**Computed minimum direct gap, lattice parameter c and effective electron mass for a set of crystals of space group I-42d that contain sulfur**

Listed below are 6 crystals of space group I-42d that contain sulfur together with their minimum direct gap, lattice parameter c and effective electron mass, as calculated with LDA in SIESTA 5.4.2.

| crystal | minimum direct gap (eV) | c (Å) | electron mass (mₑ) |
|---|---|---|---|
| LiAlS2 | 3.20 | 10.11 | 0.407 |
| Al2CS | 1.53 | 9.62 | 0.320 |
| RbInS2 | 1.78 | 8.29 | 0.291 |
| NaAlS2 | 3.58 | 8.59 | 0.275 |
| AlAuS2 | 1.05 | 10.58 | 0.161 |
| AgGaS2 | 1.08 | 10.45 | 0.138 |

The minimum direct gap and the lattice parameter c broadly run against each other: where the minimum direct gap is larger, the lattice parameter c is usually smaller. The tendency breaks down for LiAlS2 and Al2CS: LiAlS2 has the larger minimum direct gap of the two (3.20 eV against 1.53 eV), yet its lattice parameter c (10.11 Å) is larger than that of Al2CS (9.62 Å). The lattice parameter c spans a range from 8.29 Å for RbInS2 to 10.58 Å for AlAuS2.